For 7 crystals of space group Cm that contain selenium, we calculated the band gap, maximum atomic spin moment and volume per atom with PBEsol in VASP, and the results are collected below.

```
crystal,band gap (eV),max. spin moment of an atom (μB),volume per atom (Å³)
Mn2TeSe,0.77,4.01,25.44
Mn2CuBiSe4,0.35,3.97,23.89
MnZnSe2,1.00,4.07,22.92
CdFeSeS,0.00,3.00,22.72
Mn2CuAsSe4,0.28,3.89,22.51
Ti2FeTe3Se,0.00,1.90,20.76
LiCrSeS,0.78,2.72,16.19
```

Of all the entries, Mn2TeSe comes out with the largest volume per atom (25.44 Å³) and LiCrSeS with the smallest volume per atom (16.19 Å³). There is a general tendency here: where the volume per atom is larger, the maximum atomic spin moment is usually larger as well.

This does not hold for Mn2TeSe and MnZnSe2. The volume per atom of Mn2TeSe is larger (25.44 Å³ against 22.92 Å³), but its maximum atomic spin moment of 4.01 μB is smaller than the 4.07 μB of MnZnSe2. Of the crystals in the table, 4 contain manganese. Their mean volume per atom is 23.69 Å³, while that of the others is 19.89 Å³.